The table lists the net spin moment per atom and volume per atom of 10 crystals of space group P6_3/mmc, all calculated with PBEsol in VASP.

```json
[
  {"crystal": "LiTlCo2", "net moment per atom (μB)": 0.66, "volume per atom (Å³)": 14.30},
  {"crystal": "Ti3CrC2", "net moment per atom (μB)": 0.33, "volume per atom (Å³)": 11.76},
  {"crystal": "GdZnTl", "net moment per atom (μB)": 2.45, "volume per atom (Å³)": 22.56},
  {"crystal": "NiPd3", "net moment per atom (μB)": 0.46, "volume per atom (Å³)": 13.68},
  {"crystal": "MnAlPt", "net moment per atom (μB)": 1.10, "volume per atom (Å³)": 14.08},
  {"crystal": "TiFe2", "net moment per atom (μB)": 0.36, "volume per atom (Å³)": 11.82},
  {"crystal": "InFeO3", "net moment per atom (μB)": 0.55, "volume per atom (Å³)": 11.18},
  {"crystal": "Nb2MnCo3", "net moment per atom (μB)": 0.26, "volume per atom (Å³)": 12.34},
  {"crystal": "VCuO2", "net moment per atom (μB)": 0.08, "volume per atom (Å³)": 9.93},
  {"crystal": "V3Si", "net moment per atom (μB)": 0.09, "volume per atom (Å³)": 12.81}
]
```

Crystals with a larger net spin moment per atom tend to have a larger volume per atom as well, though not in every case. InFeO3 breaks this: its net spin moment per atom is larger than that of V3Si, 0.55 μB against 0.09 μB, yet its volume per atom is smaller, 11.18 Å³ against 12.81 Å³. GdZnTl has the largest net spin moment per atom in the table, 2.45 μB, while VCuO2 has the smallest, 0.08 μB.